A table of maximum atomic spin moment and density of states near the Fermi level for crystals of space group P-6m2

Here we look at 15 crystals of space group P-6m2. Their maximum atomic spin moment and density of states near the Fermi level, given in the table, come from calculations with LDA carried out in FLEUR MaX-R8.1. Before these calculations, the structures were relaxed with rev-vdW-DF2, a different method. The mean atomic mass in the table is not a result of the calculations but follows directly from the formula.

```
crystal,max. spin moment of an atom (μB),DOS within 0.2 eV of the Fermi level (states/eV per atom),mean atomic mass (u)
ReWSe4,0.00,0.63,114.3
ReMoSe4,0.00,0.62,99.7
TaFeTe2S2,1.36,1.12,92.7
VReSe4,0.24,0.94,92.2
VWSe4,0.55,0.44,91.8
ReWS4,0.00,0.62,83.0
FeSbTe2S2,1.25,0.68,82.8
MoSbF,1.39,0.86,78.9
NbFeTe2S2,1.37,1.10,78.0
NbFeSe4,1.52,0.73,77.4
VMoP2I2,1.28,1.04,77.1
VMoSe2S2,0.01,0.66,61.5
VMoS4,0.00,0.54,45.9
CrPCl,3.42,0.80,39.5
FeBPN,0.91,0.63,27.9
```

There is a general tendency for the maximum atomic spin moment to be larger in crystals whose density of states near the Fermi level is higher, even if not every pair follows it. A case that runs against it is ReWSe4, whose density of states near the Fermi level of 0.63 states/eV per atom exceeds the 0.44 states/eV per atom of VWSe4, while its maximum atomic spin moment of 0.00 μB is smaller than the value for VWSe4, 0.55 μB. The 3 crystals that contain phosphorus have a mean maximum atomic spin moment of 1.87 μB, while the others average 0.64 μB.